Calculated values of the maximum shift of a host atom and defect formation energy are presented for 14 magnesium vacancies in crystals that contain oxygen. The calculations were carried out with MACE 0.3.16 at the MACE-MPA-0 level.

```
crystal,crystal structure,defect,max. shift of a host atom (Å),defect formation energy (eV)
Mg2SiO4,spinel,"Mg vacancy, cell of 27 atoms",0.131,7.334
Mg3Zn5O8,P3m1,"Mg vacancy (site 3 of 3), cell of 47 atoms",0.609,6.893
MgZn4O5,R-3m,"Mg vacancy, cell of 39 atoms",0.141,5.523
MgZn2CdO4,P3m1,"Mg vacancy, cell of 31 atoms",0.313,7.133
MgTiAl2O6,P-3m1,"Mg vacancy, cell of 39 atoms",0.182,9.099
MgZn3O4,Pm,"Mg vacancy, cell of 31 atoms",0.516,6.704
Mg4ZnCdO6,P2/m,"Mg vacancy (site 2 of 2), cell of 23 atoms",0.237,6.372
MgZnO2,P3m1,"Mg vacancy (site 2 of 3), cell of 35 atoms",0.593,6.878
MgZn2O3,R3,"Mg vacancy (site 1 of 2), cell of 23 atoms",0.258,7.319
Mg2GeSnO6,R3,"Mg vacancy (site 1 of 2), cell of 39 atoms",0.190,7.488
Mg5ZnO6,C2/m,"Mg vacancy (site 1 of 3), cell of 23 atoms",0.126,7.137
Mg4SiGeO8,P3m1,"Mg vacancy (site 1 of 2), cell of 27 atoms",0.162,7.364
MgSc2O4,spinel,"Mg vacancy, cell of 27 atoms",0.149,7.989
Sr2MgReO6,Fm-3m,"Mg vacancy, cell of 39 atoms",0.107,3.918
```

The highest defect formation energy in the table belongs to the Mg vacancy in MgTiAl2O6 (9.099 eV), and the lowest to the Mg vacancy in Sr2MgReO6 (3.918 eV). For the crystals listed, knowledge of the maximum shift of a host atom gives little indication of the defect formation energy.

Defect energies are given for neutral defects, taking the pure elements as the reservoirs for exchanged atoms.